For 17 films with (10-11) faces I calculated the density of states near the Fermi level and work function with HSE06, running the calculations in the unnamed plane-wave code. The results are in the table that follows. All structures come from an earlier relaxation with r2SCAN.

| crystal | crystal structure | film | DOS within 0.2 eV of the Fermi level (states/eV per atom) | work function (eV) |
|---|---|---|---|---|
| Ti(10-11) | P6/mmm | 15.9 Å | 0.6 | 4.02 |
| Pt3Ru2(10-11) | R-3m | 7.0 Å | 0.8 | 5.23 |
| Zr3O2(10-11) | R-3c | 6.9 Å | 0.6 | 2.84 |
| Ag2Pd7(10-11) | P-31m | 10.6 Å | 0.8 | 4.74 |
| Ag3Au2(10-11) | R-3m | 9.9 Å | 0.3 | 4.45 |
| Ir3W(10-11) | P6_3/mmc | 16.1 Å | 0.5 | 4.80 |
| Ti3Sn(10-11) | P6_3/mmc | 6.9 Å | 0.7 | 3.45 |
| TiB2(10-11) | P6/mmm | 6.1 Å | 0.2 | 4.48 |
| Ba2Sr7(10-11) | P-3m1 | 10.5 Å | 1.3 | 2.47 |
| Cu3Ge(10-11) | P6_3/mmc | 12.2 Å | 0.2 | 4.40 |
| Sb3Te2(10-11) | R-3m | 10.9 Å | 0.2 | 4.91 |
| Ag(10-11) | P6_3/mmc | 6.6 Å | 0.3 | 4.32 |
| Mo2O3(10-11) | R-3c | 9.7 Å | 0.2 | 3.90 |
| VB2(10-11) | P6/mmm | 7.8 Å | 0.2 | 4.45 |
| ZrB2(10-11) | P6/mmm | 8.6 Å | 0.2 | 4.22 |
| HfB2(10-11) | P6/mmm | 6.4 Å | 0.2 | 4.15 |
| FeSn(10-11) | P6/mmm | 5.2 Å | 0.3 | 4.60 |

Of all the crystals here, Pt3Ru2(10-11) has the largest work function (5.23 eV), while Ba2Sr7(10-11) has the smallest (2.47 eV). As far as this table goes, the work function does not follow the density of states near the Fermi level in any recognisable way.